Calculated substitution energy, distance to the site's neighbours and change in volume per atom for 8 point defects in crystals that contain yttrium follow. Method: SevenNet-0, program: SevenNet.

| crystal | crystal structure | defect | substitution energy (eV) | mean distance to neighbours (Å) | change in volume (%) |
|---|---|---|---|---|---|
| Ba2YRuO6 | Fm-3m | Hf-doped, cell of 40 atoms | -1.223 | 2.112 | -1.74 |
| LaYGeO5 | Pc | F-doped, cell of 32 atoms | 0.172 | 1.842 | 0.62 |
| YScTa2O8 | P2 | F-doped, cell of 24 atoms | 0.513 | 2.156 | 0.76 |
| LaYAl2O6 | Imm2 | Ge-doped, cell of 40 atoms | 4.919 | 1.912 | 0.93 |
| ErYCu2 | Heusler | Au-doped, cell of 32 atoms | -1.188 | 3.031 | 0.97 |
| LaYO3 | P3m1 | Pb-doped, cell of 30 atoms | 6.351 | 2.360 | 1.69 |
| YRu2Si2 | I4/mmm | Sb-doped, cell of 25 atoms | 1.123 | 2.603 | 2.78 |
| YTaO4 | P2/c | Sr-doped, cell of 24 atoms | 3.447 | 2.585 | 5.30 |

The table shows a tendency for change in volume per atom to follow distance to the site's neighbours. Crystals with a larger distance to the site's neighbours mostly have a larger change in volume per atom. The tendency does not hold for Au-doped ErYCu2 and Sr-doped YTaO4. Despite a larger distance to the site's neighbours (3.031 Å against 2.585 Å), Au-doped ErYCu2 has a smaller change in volume per atom, 0.97 % against 5.30 %. At the top of the change in volume per atom range is Sr-doped YTaO4 with 5.30 %. At the bottom is Hf-doped Ba2YRuO6 with -1.74 %. The defect energies are for neutral defects, with atoms exchanged with the pure elements.